## Defect formation energy, outward shift of the neighbours and maximum shift of a host atom for a set of point defects in crystals that contain lead

Listed below are the defect formation energy, outward shift of the neighbours and maximum shift of a host atom of 13 point defects in crystals that contain lead, as calculated with PET-OMat-S in UPET.

```
crystal,crystal structure,defect,defect formation energy (eV),mean outward shift of neighbours (Å),max. shift of a host atom (Å)
Na2MgPb,P6_3/mmc,"Na vacancy, cell of 31 atoms",0.641,-0.16,0.54
Pb2TeSe,R-3m,"Te-on-Pb antisite (next to 3 Se and 3 Te), cell of 32 atoms",1.781,-0.03,0.31
CaPb3,Cu3Au type,"Ca-on-Pb antisite, cell of 32 atoms",-1.042,0.02,0.16
Ge2PbC3,P3m1,"Ge vacancy (site 2 of 2), cell of 23 atoms",3.917,0.07,0.33
Mg2Pb2Se3S,Cm,"S vacancy (next to 3 Mg and 3 Pb), cell of 31 atoms",2.499,0.12,0.66
Pb4TeS3,Amm2,"Pb-on-Te antisite, cell of 32 atoms",2.341,-0.02,0.07
PbSe,I4/mmm,"Se vacancy, +1% biaxial strain in the (001) plane, cell of 31 atoms",2.250,-0.03,0.03
Sn2PbSe2S,P-3m1,"Sn vacancy, cell of 23 atoms",0.912,0.19,0.32
PbSnS2,C2/m,"S vacancy (next to 4 Pb and 2 Sn), cell of 31 atoms",1.933,-0.07,0.31
Nb6SnPb,Pm-3,"Nb-on-Sn antisite, cell of 32 atoms",0.706,-0.04,0.04
Si2PbC3,P6_3mc,"Si-on-Pb antisite, cell of 36 atoms",-4.661,-0.28,0.35
CdPbTeSe,R3m,"Cd vacancy, cell of 27 atoms",1.415,0.15,0.26
GaHg2PtPb2,R-3m,"Pt-on-Ga antisite, cell of 24 atoms",-0.235,-0.08,0.10
```

Of all entries, the S vacancy in Mg2Pb2Se3S has the largest maximum shift of a host atom (0.66 Å) and the Se vacancy in PbSe the smallest (0.03 Å). No clear connection between defect formation energy and maximum shift of a host atom can be seen in these data.

Defect energies refer to atoms exchanged with the pure elements, and every defect is neutral.